In this example, 9 crystals that contain potassium are compared. Their minimum direct gap, volume per atom and formation energy were calculated with rSCAN, using VASP. It should be kept in mind that the mean atomic mass follows from the formula and is not a result of the calculations.

```json
[
  {"crystal": "KAlSiO4", "structure": "P31c", "minimum direct gap (eV)": 5.2, "volume per atom (Å³)": 14.326, "formation energy (eV/atom)": -3.08, "mean atomic mass (u)": 23},
  {"crystal": "K2NbVO6", "structure": "Fm-3m", "minimum direct gap (eV)": 0.8, "volume per atom (Å³)": 11.929, "formation energy (eV/atom)": -2.51, "mean atomic mass (u)": 32},
  {"crystal": "KSr2AsI2", "structure": "P-6m2", "minimum direct gap (eV)": 1.4, "volume per atom (Å³)": 38.448, "formation energy (eV/atom)": -1.65, "mean atomic mass (u)": 91},
  {"crystal": "KClO3", "structure": "P2_1/m", "minimum direct gap (eV)": 6.0, "volume per atom (Å³)": 16.661, "formation energy (eV/atom)": -0.83, "mean atomic mass (u)": 25},
  {"crystal": "KAlSnO4", "structure": "P31c", "minimum direct gap (eV)": 3.3, "volume per atom (Å³)": 17.251, "formation energy (eV/atom)": -2.34, "mean atomic mass (u)": 36},
  {"crystal": "KNbO3", "structure": "cubic perovskite", "minimum direct gap (eV)": 2.4, "volume per atom (Å³)": 13.046, "formation energy (eV/atom)": -2.69, "mean atomic mass (u)": 36},
  {"crystal": "K2MgC2O6", "structure": "R-3m", "minimum direct gap (eV)": 4.8, "volume per atom (Å³)": 11.849, "formation energy (eV/atom)": -2.10, "mean atomic mass (u)": 20},
  {"crystal": "KAlGeO4", "structure": "P31c", "minimum direct gap (eV)": 4.4, "volume per atom (Å³)": 15.390, "formation energy (eV/atom)": -2.49, "mean atomic mass (u)": 29},
  {"crystal": "KTaO3", "structure": "cubic perovskite", "minimum direct gap (eV)": 3.2, "volume per atom (Å³)": 12.719, "formation energy (eV/atom)": -2.96, "mean atomic mass (u)": 54}
]
```

In general, the minimum direct gap tends to be smaller where the mean atomic mass is higher. This is a tendency, not a strict rule. The trend does not hold everywhere. Compared with K2NbVO6, KTaO3 has a higher mean atomic mass (54 u against 32 u), but its minimum direct gap is larger (3.2 eV against 0.8 eV).